For 8 films that contain cobalt, density of states near the Fermi level and work function were computed using optB86b-vdW in VASP, and the results are collected below. The crystal structures were relaxed beforehand with PBE.

```
crystal,crystal structure,film,DOS within 0.2 eV of the Fermi level (states/eV per atom),work function (eV)
CoSi2(111),fluorite,12.4 Å,0.5,5.2
HfCo2Si2(100),I4/mmm,9.3 Å,0.9,4.7
CoCu(11-20),WC type,5.0 Å,1.2,4.6
CoNiSi2(001),P2_1,17.9 Å,0.5,4.9
CoPtSiGe(100),P2_1,9.6 Å,0.6,4.8
MnCoGe(11-20),P6_3/mmc,8.2 Å,0.9,4.8
CoNiAs2(11-20),P-3m1,7.2 Å,0.6,5.1
CoGe(100),C2/m,11.6 Å,0.8,4.7
```

Mean density of states near the Fermi level: 0.6 states/eV per atom for the 4 crystals that contain silicon, 0.9 states/eV per atom for all others. A larger work function tends to come with a lower density of states near the Fermi level in this set. MnCoGe(11-20) and CoGe(100) go against this: MnCoGe(11-20) has the larger work function (4.8 eV against 4.7 eV), yet its density of states near the Fermi level is higher, 0.9 states/eV per atom against 0.8 states/eV per atom.